Results for crystals of space group P4/mmm that contain oxygen: volume per atom and Poisson's ratio

For 8 crystals of space group P4/mmm that contain oxygen, we calculated the volume per atom and Poisson's ratio with PET-OMat-S, using UPET 0.3.1. The results are collected in the following table.

```json
[
  {"crystal": "Ca2TiMnO6", "volume per atom (Å³)": 11.369, "Poisson's ratio": 0.2385},
  {"crystal": "BaCaMn2O6", "volume per atom (Å³)": 11.923, "Poisson's ratio": 0.2611},
  {"crystal": "Ca3FeCu2O6", "volume per atom (Å³)": 12.252, "Poisson's ratio": 0.2792},
  {"crystal": "K2TiWO6", "volume per atom (Å³)": 12.607, "Poisson's ratio": 0.2181},
  {"crystal": "MoTe2O9", "volume per atom (Å³)": 13.949, "Poisson's ratio": 0.1841},
  {"crystal": "LaFeSO2", "volume per atom (Å³)": 15.313, "Poisson's ratio": 0.3059},
  {"crystal": "ZrCdSeO2", "volume per atom (Å³)": 18.842, "Poisson's ratio": 0.2908},
  {"crystal": "TeSeO2", "volume per atom (Å³)": 21.846, "Poisson's ratio": 0.2259}
]
```

LaFeSO2 has the highest Poisson's ratio of all entries (0.3059), while MoTe2O9 has the lowest (0.1841). In this table, the volume per atom and the Poisson's ratio show no clear relation.